This table collects our r2SCAN+rVV10 results for the band gap, energy above the bulk and mean nearest-neighbour distance of 14 sheets that contain sulfur. We run all calculations in the unnamed plane-wave code.

```
crystal	form	band gap (eV)	energy above the bulk (J/m²)	mean nearest-neighbour distance (Å)
Ge2SnSe3S3	2 layers	0.49	0.29	2.4947
SnSeS	3 layers	0.89	0.29	2.6277
Th2SeS5	single layer	1.99	0.27	2.5089
HgSO4	2 layers	2.41	0.85	1.5959
Sb4Te4SeS	single layer	1.02	0.28	2.7933
ReWTeS3	3 layers	0.00	0.39	2.4348
PtSn2Se3S3	2 layers	1.19	0.30	2.5175
ScNb2InSe4S4	single layer	0.00	0.32	2.4960
Mo2Te3S	3 layers	0.30	0.38	2.5628
TaWMoS6	single layer	0.00	0.39	2.4114
Pt4SeS3O4	single layer	1.37	0.75	2.2049
TaSn2SeS5	2 layers	0.00	0.28	2.4878
MnPS3	single layer	0.86	0.26	2.1473
GaIn3Se3S	single layer	2.09	0.25	2.5206
```

Sorting by energy above the bulk leaves the band gap without a clear pattern.